The table below lists the band gap, mean nearest-neighbour distance and surface energy of 10 films with (11-20) faces, as calculated with r2SCAN in the unnamed code.

| crystal | crystal structure | film | band gap (eV) | mean nearest-neighbour distance (Å) | surface energy (J/m²) |
|---|---|---|---|---|---|
| LiNbO3(11-20) | R3c | 5.1 Å | 4.03 | 1.851 | 1.02 |
| MgCdSeS(11-20) | P3m1 | 12.5 Å | 2.64 | 2.473 | 0.46 |
| SrMg2As2(11-20) | P-3m1 | 17.6 Å | 1.80 | 2.746 | 0.87 |
| Al3As2P(11-20) | P3m1 | 10.0 Å | 1.23 | 2.388 | 0.90 |
| NaCoO2(11-20) | R-3m | 7.2 Å | 0.41 | 1.972 | 2.08 |
| TaMoCN(11-20) | P3m1 | 4.4 Å | 0.00 | 2.093 | 2.92 |
| MoN(11-20) | P6_3/mmc | 4.3 Å | 0.00 | 2.069 | 2.56 |
| Al6Cu3Ir(11-20) | P3m1 | 6.2 Å | 0.00 | 2.460 | 1.45 |
| Sb(11-20) | R-3m | 8.7 Å | 0.00 | 2.854 | 0.37 |
| NbN(11-20) | NiAs type | 8.9 Å | 0.00 | 2.118 | 2.83 |

On the whole, the crystals with the larger mean nearest-neighbour distance are those with the lower surface energy. Not every pair follows this pattern. For NbN(11-20) the mean nearest-neighbour distance is 2.118 Å and for LiNbO3(11-20) it is 1.851 Å, so NbN(11-20) has the larger mean nearest-neighbour distance, yet the surface energy of NbN(11-20), 2.83 J/m², is higher than the 1.02 J/m² of LiNbO3(11-20). Comparing TaMoCN(11-20) with NaCoO2(11-20) yields one more exception: the mean nearest-neighbour distance is larger for TaMoCN(11-20) (2.093 Å) than for NaCoO2(11-20) (1.972 Å), but the surface energy of TaMoCN(11-20) (2.92 J/m²) is higher than that of NaCoO2(11-20) (2.08 J/m²). The largest mean nearest-neighbour distance is found for Sb(11-20) and the smallest for LiNbO3(11-20).